PET-OMAD-S calculations in UPET gave the elastic constant C12, maximum zone-centre phonon frequency without LO shift and elastic constant C13 listed here for 18 crystals of three elements.

\begin{tabular}{lrrrr}
\hline
crystal & structure & C12 (GPa) & max. phonon at Γ, no LO shift (cm⁻¹) & C13 (GPa) \\
\hline
Ti2CuAg & P4/mmm & 106 & 238 & 105.88 \\
SrGa2P2 & P6\_3/mmc & 32 & 309 & 26.64 \\
Al5AuW2 & P4/mmm & 174 & 347 & 85.86 \\
AlInP2 & R3m & 50 & 412 & 42.84 \\
SrCd2Si2 & I4/mmm & 33 & 422 & 48.62 \\
Ru4Si3Ge & R3 & 134 & 426 & 113.91 \\
TaSiGe & P4/nmm & 131 & 434 & 101.94 \\
Ti2GaSi & P6\_3/mmc & 100 & 444 & 98.10 \\
Ga2BSb3 & P3m1 & 36 & 540 & 35.01 \\
Cd2AsH & P4/mmm & 66 & 591 & 46.05 \\
Ta2NbN3 & P-6m2 & 179 & 604 & 159.57 \\
HfNb3N4 & P-6m2 & 177 & 638 & 176.78 \\
LiAlO2 & R-3m & 82 & 690 & 24.75 \\
CaTa2O6 & P-31m & 134 & 731 & 57.65 \\
AlW2C & R-3m & 195 & 733 & 183.94 \\
Cs3TaO8 & I-42m & 22 & 882 & 16.99 \\
BPO4 & I-4 & -39 & 1090 & 41.99 \\
AlB2N3 & P3m1 & 162 & 1148 & 90.13 \\
\hline
\end{tabular}

The elastic constant C12 says little about the maximum zone-centre phonon frequency without LO shift in this set of crystals. AlB2N3 has the highest maximum zone-centre phonon frequency without LO shift in the table, 1148 cm⁻¹, and Ti2CuAg the lowest maximum zone-centre phonon frequency without LO shift, 238 cm⁻¹. Crystals that contain boron (3 in the table) average 926 cm⁻¹ in maximum zone-centre phonon frequency without LO shift, the rest 527 cm⁻¹.